The table below covers 10 crystals of four elements. Its columns give the minimum direct gap, effective hole mass and volume per atom. None of these values was measured. They come from r2SCAN calculations in VASP.

| crystal | structure | minimum direct gap (eV) | hole mass (mₑ) | volume per atom (Å³) |
|---|---|---|---|---|
| KLaHf2O6 | I-42m | 4.621 | 1.31 | 13.508 |
| Ti3SnPb2O9 | P-3m1 | 1.669 | 0.45 | 12.170 |
| HfSiGe2O8 | Pmmm | 2.232 | 1.77 | 9.844 |
| Sc4GaIn2N7 | I4mm | 0.727 | 0.76 | 11.599 |
| Cd2SiSnP4 | I-4 | 1.591 | 0.32 | 23.300 |
| Zn3Cd3TeS5 | P3m1 | 0.678 | 0.32 | 23.902 |
| LiHfAlPd | F-43m | 1.556 | 0.60 | 15.525 |
| Lu2BeP2S | P-6m2 | 1.745 | 0.43 | 23.596 |
| SrCa2P2O8 | R-3m | 6.130 | 1.96 | 11.807 |
| Zn3CdSe3S | R3m | 1.683 | 0.32 | 23.316 |

Crystals with a larger volume per atom tend to have a smaller effective hole mass. Take Lu2BeP2S and Cd2SiSnP4. The volume per atom of Lu2BeP2S is larger, 23.596 Å³ against 23.300 Å³. But its effective hole mass is larger, 0.43 mₑ against 0.32 mₑ.

The volume per atom spans a range from 9.844 Å³ for HfSiGe2O8 to 23.902 Å³ for Zn3Cd3TeS5. The mean volume per atom is 23.605 Å³ for the 3 crystals that contain sulfur. It is 13.965 Å³ for all the others. The volume per atom of Sc4GaIn2N7 is 11.599 Å³, that of SrCa2P2O8 is 11.807 Å³. These are close. Yet the effective hole mass is 0.76 mₑ for Sc4GaIn2N7 and 1.96 mₑ for SrCa2P2O8.